Calculations with PET-MAD-S 1.6, carried out in UPET, give the substitution energy and distance to the site's neighbours of the 9 magnesium-doped crystals listed below.

```
crystal      crystal structure                      defect  substitution energy (eV)  mean distance to neighbours (Å)
InCuO2                    R-3m  Mg-doped, cell of 28 atoms                    -1.875                             1.91
LiInAg2                Heusler  Mg-doped, cell of 32 atoms                    -0.128                             2.94
Al2Ga2InAs5                R3m  Mg-doped, cell of 30 atoms                     0.073                             2.57
HfTiC2                    R-3m  Mg-doped, cell of 28 atoms                     3.981                             2.31
Sc2InN3                  P-3m1  Mg-doped, cell of 48 atoms                    -1.730                             2.29
Li                         hcp  Mg-doped, cell of 48 atoms                    -0.071                             3.10
NiSi2                 fluorite  Mg-doped, cell of 48 atoms                    -0.459                             2.45
CaCuP                 P6_3/mmc  Mg-doped, cell of 24 atoms                     0.584                             2.43
SrAg4BiSb                  R3m  Mg-doped, cell of 28 atoms                    -0.766                             3.19
```

No clear relation between substitution energy and distance to the site's neighbours appears in this table. Averaged over the 4 crystals that contain indium, the substitution energy is -0.915 eV. For the remaining crystals the mean is 0.654 eV. Of all the entries, Mg-doped HfTiC2 reaches the highest substitution energy and Mg-doped InCuO2 the lowest substitution energy, at 3.981 eV and -1.875 eV respectively. Energies of the defects are given for atoms exchanged with the pure elements, and the defects themselves are neutral.